A survey of crystals of three elements by calculated density and volume per atom

For 8 crystals of three elements, the density and volume per atom listed here were calculated with PET-OMat-S, using UPET.

| crystal | density (g/cm³) | volume per atom (Å³) |
|---|---|---|
| AlGa3P4 (Amm2) | 3.581 | 20.871 |
| Os2B3C (Pmn2_1) | 12.836 | 9.161 |
| Ni4SiGe3 (Cm) | 7.487 | 13.328 |
| CuRhO2 (I4_1/amd) | 7.612 | 10.823 |
| TiNiO3 (R3c) | 4.942 | 10.385 |
| YSF (R-3m) | 3.906 | 19.834 |
| NbVC2 (P4/mmm) | 6.719 | 10.373 |
| Sc2ZnSe4 (spinel) | 4.598 | 24.307 |

With 12.836 g/cm³, Os2B3C has the highest density in the table, and AlGa3P4 has the lowest, at 3.581 g/cm³. Where the density is higher, the volume per atom is usually smaller. Against this tendency, Ni4SiGe3 has a higher density than TiNiO3 (7.487 g/cm³ against 4.942 g/cm³) but a larger volume per atom (13.328 Å³ against 10.385 Å³). Density is mean atomic mass over volume per atom, so Ni4SiGe3, with heavier atoms on average (60.1 u against 30.9 u), is denser than TiNiO3 even though each of its atoms occupies more space. A further exception is found for CuRhO2 and NbVC2. CuRhO2 has the higher density (7.612 g/cm³ against 6.719 g/cm³), yet its volume per atom of 10.823 Å³ is larger than the 10.373 Å³ of NbVC2. CuRhO2 is the denser of the two despite its larger volume per atom, because its atoms are heavier on average (49.6 u against 42.0 u for NbVC2).